## Calculated band gap, mean nearest-neighbour distance and formation energy for crystals that contain strontium

We calculated the band gap, mean nearest-neighbour distance and formation energy of 12 crystals that contain strontium. The method was PBE. The program was VASP 6.6.1. The results are collected in the table below. Note the mean atomic mass in the table. It depends only on the formula and is not a calculation result. Keep one limit in mind. These calculations do not show whether all of these crystals can be made. Some are known only on paper.

```
crystal	structure	mean atomic mass (u)	band gap (eV)	mean nearest-neighbour distance (Å)	formation energy (eV/atom)
SrHfAl2O6	P4/mmm	41.6	2.14	1.990	-2.915
SrCaHfAlO6	F-43m	42.9	0.00	2.094	-2.973
SrMgPt6O8	Pm-3	88.1	0.00	2.129	-0.956
Ba2SrHfTi2O9	Cmmm	52.0	2.11	2.161	-3.211
Sr3ZrMoO7	I4mm	46.8	0.00	2.177	-2.808
SrCaZrHfO6	I-4	49.3	3.95	2.177	-3.334
Sr2RuBiO6	P4/mmm	58.1	0.00	2.193	-1.685
BaSrHf2O6	I-42m	67.8	3.85	2.225	-3.382
Ba2SrHf3O9	P-3m1	69.4	3.60	2.260	-3.377
Sr2ScS3F	I4mm	47.9	1.86	2.452	-2.290
SrScCu10	P6/mmm	64.0	0.00	2.568	-0.079
BaSrMg4Sb4	P-3m1	80.9	0.87	3.020	-0.764
```

- A pattern appears when we sort by band gap. As the band gap becomes larger, the formation energy mostly becomes lower. Some crystals may break the pattern.
- Here is one exception. The band gap of Sr2ScS3F is 1.86 eV, and that of SrCaHfAlO6 is 0.00 eV. So Sr2ScS3F has the larger band gap. But the formation energy of Sr2ScS3F is higher: −2.290 eV/atom, compared with −2.973 eV/atom for SrCaHfAlO6.
- Now split the table into two groups. 6 crystals contain hafnium. Their mean band gap is 2.61 eV. The remaining crystals have a mean band gap of 0.46 eV.